# Point defects in crystals that contain lanthanum and their calculated distance to the site's neighbours, change in volume per atom and maximum gap near the Fermi level

For 11 point defects in crystals that contain lanthanum, the distance to the site's neighbours, change in volume per atom and maximum gap near the Fermi level given below were obtained from PBE calculations performed with VASP.

```
crystal     crystal structure                      defect  mean distance to neighbours (Å)  change in volume (%)  max. gap near the Fermi level (eV)
La3Si2N3O4               Immm                       25% F                             2.70                   4.2                               0.733
LaCuSO                 P4/nmm                      25% As                             2.45                   2.3                               1.466
LaCuTeO                P4/nmm                      25% Mg                             2.88                   4.2                               1.678
Ba2LaTaO6                 R-3                     8.33% N                             2.07                   0.9                               2.179
LaScAlBiO6                 R3  Sn-doped, cell of 40 atoms                             2.08                   3.1                               2.415
La2SeO2                 P-3m1   S-doped, cell of 30 atoms                             3.10                  -0.8                               2.443
LaAlO3                 I4/mcm  Ge-doped, cell of 40 atoms                             1.91                   0.8                               3.551
CaLa2SnO6                 R-3  In-doped, cell of 40 atoms                             2.18                   1.2                               3.827
LaY5O9                     Cm                      10% Sr                             2.56                   2.2                               3.913
La2Hf2O7                Fd-3m   N-doped, cell of 44 atoms                             2.35                   0.3                               4.102
LaYScAlO6                  R3  Sr-doped, cell of 40 atoms                             2.45                   0.2                               4.553
```

Despite a similar maximum gap near the Fermi level, 2.415 eV for Sn-doped LaScAlBiO6 and 2.443 eV for S-doped La2SeO2, the two crystals differ considerably in change in volume per atom: 3.1 % and -0.8 %. As a rule, though not without exceptions, crystals whose maximum gap near the Fermi level is larger have a smaller change in volume per atom. Not all crystals follow this pattern. The maximum gap near the Fermi level is larger for LaY5O9 with 10% Sr (3.913 eV) than for S-doped La2SeO2 (2.443 eV), whereas the change in volume per atom of LaY5O9 with 10% Sr (2.2 %) is larger than that of S-doped La2SeO2 (-0.8 %).